**Lattice parameters a of crystals with the rutile structure**

Lattice parameters a, calculated with optB88-vdW in CP2K 2026.2, for 11 crystals with the rutile structure. Values are below. Mean atomic mass is not a calculated result. It follows from the formula.

```
crystal  mean atomic mass (u)   a (Å)
SiO2                     20.0  4.2112
GeO2                     34.9  4.4797
RuO2                     44.4  4.5253
MgF2                     20.8  4.6719
ZnF2                     34.5  4.7540
HfO2                     70.2  4.8211
SnO2                     50.2  4.8266
PdF2                     48.1  4.8591
WO2                      71.9  4.9680
OsS2                     84.8  5.3753
OsSe2                   116.1  5.7014
```

Crystals with a larger lattice parameter a mostly have a higher mean atomic mass too. Not without exceptions. MgF2 is an exception with respect to GeO2. Its lattice parameter a is larger (4.6719 Å against 4.4797 Å), but its mean atomic mass is lower (20.8 u against 34.9 u). OsSe2 has the largest lattice parameter a in the table, 5.7014 Å. SiO2 has the smallest, 4.2112 Å.